Computed elastic constant C13 and bulk modulus of selected crystals that contain tungsten

We calculated the elastic constant C13 and bulk modulus of 9 crystals that contain tungsten with PET-OMat-S, using UPET. The results are summarized in the table.

| crystal | structure | C13 (GPa) | bulk modulus (GPa) |
|---|---|---|---|
| MnW | P4/mmm | 227.0 | 238 |
| HfWCN | R3m | 197.4 | 293 |
| W3P2C | R32 | 183.9 | 266 |
| NbReW2 | P4mm | 179.7 | 275 |
| PdWSi | P-62m | 177.8 | 222 |
| ZrWSiN | R3m | 170.5 | 167 |
| Ru3WGe4 | R3 | 114.8 | 176 |
| Cu5W | P6_322 | 108.7 | 164 |
| Ga5PtW2 | P4/mmm | 92.7 | 149 |

Of all entries, Ga5PtW2 shows the lowest elastic constant C13, 92.7 GPa, while MnW shows the highest, 227.0 GPa. As a rule, the bulk modulus is higher where the elastic constant C13 is higher, though the trend is not strict. For MnW and NbReW2, the relation is reversed. The elastic constant C13 of MnW is higher (227.0 GPa against 179.7 GPa), but its bulk modulus is lower (238 GPa against 275 GPa).